### Crystals with the zinc-blende structure: cohesive energies

Calculated values, PBEsol in VASP: cohesive energies for 6 crystals with the zinc-blende structure, one row per crystal. Before these runs, the structures were relaxed with r2SCAN. Unlike the other columns, the mean atomic mass is not computed but read off the formula.

| crystal | mean atomic mass (u) | cohesive energy (eV/atom) |
|---|---|---|
| ZnTe | 96.49 | 2.6 |
| GaSb | 95.74 | 3.2 |
| AlSb | 74.37 | 3.6 |
| GaP | 50.35 | 3.9 |
| GaN | 41.87 | 4.8 |
| AlN | 20.49 | 6.1 |

Of all rows, AlN shows the highest cohesive energy, at 6.1 eV/atom. The lowest cohesive energy belongs to ZnTe, at 2.6 eV/atom. The order by mean atomic mass is the exact reverse of the order by cohesive energy, with no exception.